**Crystals of three elements: minimum direct gap, mean nearest-neighbour distance and density**

Below are 7 crystals of three elements. For each one, the table gives minimum direct gap, mean nearest-neighbour distance and density. The values come from PBE calculations in GPAW 26.7.0.

| crystal | structure | minimum direct gap (eV) | mean nearest-neighbour distance (Å) | density (g/cm³) |
|---|---|---|---|---|
| CsGaS2 | C2/c | 3.0 | 2.675 | 3.34 |
| AlGa2P3 | P3m1 | 1.7 | 2.392 | 3.39 |
| Ge4Se5S3 | C2 | 1.9 | 2.320 | 3.87 |
| Cs5AgSe3 | P-62m | 1.1 | 3.203 | 3.90 |
| CuScO2 | P6_3/mmc | 2.4 | 1.924 | 4.47 |
| Cd2PbSe3 | I-4m2 | 1.0 | 2.740 | 5.60 |
| CdGeN2 | P2_1/c | 0.8 | 1.969 | 6.12 |

Minimum direct gap and density tend to move in opposite directions. Where the minimum direct gap is larger, the density is usually lower. Compare CuScO2 with AlGa2P3. CuScO2 has the larger minimum direct gap: 2.4 eV against 1.7 eV. Its density is higher, though: 4.47 g/cm³ against 3.39 g/cm³. The highest density in the table belongs to CdGeN2. The lowest belongs to CsGaS2.